Formation energy and mean nearest-neighbour distance of crystals of space group Amm2

We calculated the formation energy and mean nearest-neighbour distance of 8 crystals of space group Amm2 with r2SCAN, using VASP 6.6.1. The results are given in the table.

```
crystal        formation energy (eV/atom)  mean nearest-neighbour distance (Å)
CaSnO3                             -2.408                               2.0852
Li8TiSnO8                          -2.354                               1.9030
VMoSi3Ge                           -0.316                               2.5756
VMoB2                              -0.732                               2.0472
Zr3GeO8                            -3.169                               1.9633
Ga8As5P3                           -0.476                               2.3967
Sc6AlGa2InN10                      -1.416                               2.1487
TaVFe2O8                           -2.238                               1.8046
```

Crystals with a higher formation energy mostly have a larger mean nearest-neighbour distance as well. TaVFe2O8 and CaSnO3 go against this tendency. The formation energy of TaVFe2O8 is higher (-2.238 eV/atom against -2.408 eV/atom), yet its mean nearest-neighbour distance is smaller (1.8046 Å against 2.0852 Å). Averaged over the 4 crystals that contain oxygen, the formation energy is -2.542 eV/atom. The other crystals average -0.735 eV/atom.